Results for crystals of space group P3m1 that contain sulfur: density and volume per atom

Using PBEsol+U in VASP, we obtain the density and volume per atom of 9 crystals of space group P3m1 that contain sulfur. The table below lists the results. The column for mean atomic mass comes from the formula alone and not from the calculations.

```
crystal     density (g/cm³)  volume per atom (Å³)  mean atomic mass (u)
Hg2SeS                  7.8                27.250                 128.1
Cd3HgSe2S2              5.9                26.717                  95.0
ZnPbS2                  5.6                24.857                  84.2
Cd2SeS                  5.3                26.533                  84.0
Mg3Hg3SeS5              5.1                24.566                  76.2
Zn5HgS6                 5.1                19.404                  60.0
Zn2SeS                  5.0                19.967                  60.4
BeCd3Se2S2              5.0                23.651                  71.0
MgZn5S6                 4.0                19.002                  45.3
```

Hg2SeS has the largest volume per atom in the table, 27.250 Å³, and MgZn5S6 has the smallest, 19.002 Å³. The mean atomic mass and the volume per atom largely go together: a higher mean atomic mass usually comes with a larger volume per atom. The tendency does not hold for ZnPbS2 and Cd2SeS. With 84.2 u against 84.0 u, ZnPbS2 has the higher mean atomic mass, yet its volume per atom is smaller: 24.857 Å³ against 26.533 Å³. Averaged over the 4 crystals that contain zinc, the volume per atom is 20.807 Å³, compared with 25.743 Å³ for the rest. Some of these crystals exist only on paper, and calculations of this kind do not show which of them can be made.